# Calculated maximum atomic spin moment and change in volume per atom of antimony-doped crystals

The table that follows gathers 6 antimony-doped crystals together with their maximum atomic spin moment and change in volume per atom. The values are not measured but calculated, with r2SCAN as implemented in GPAW 26.7.0.

| crystal | crystal structure | defect | max. spin moment of an atom (μB) | change in volume (%) |
|---|---|---|---|---|
| LiHS | Pmc2_1 | Sb-doped, cell of 24 atoms | 0.30 | 6.275 |
| NaAlTeS | Pmm2 | Sb-doped, cell of 32 atoms | 0.26 | -0.086 |
| Si3Ge3N8 | Pm | Sb-doped, cell of 28 atoms | 0.19 | 1.808 |
| Ge2SiN4 | I-42d | Sb-doped, cell of 28 atoms | 0.16 | 3.316 |
| Mg4Si2GeSnN8 | P1 | Sb-doped, cell of 32 atoms | 0.14 | 3.951 |
| HfGe5N8 | I-4 | Sb-doped, cell of 28 atoms | 0.13 | 2.897 |

For these crystals, maximum atomic spin moment and change in volume per atom seem to vary independently of one another. I have separated the 3 crystals that contain silicon from the rest. Their mean maximum atomic spin moment is 0.16 μB, against 0.23 μB for the others.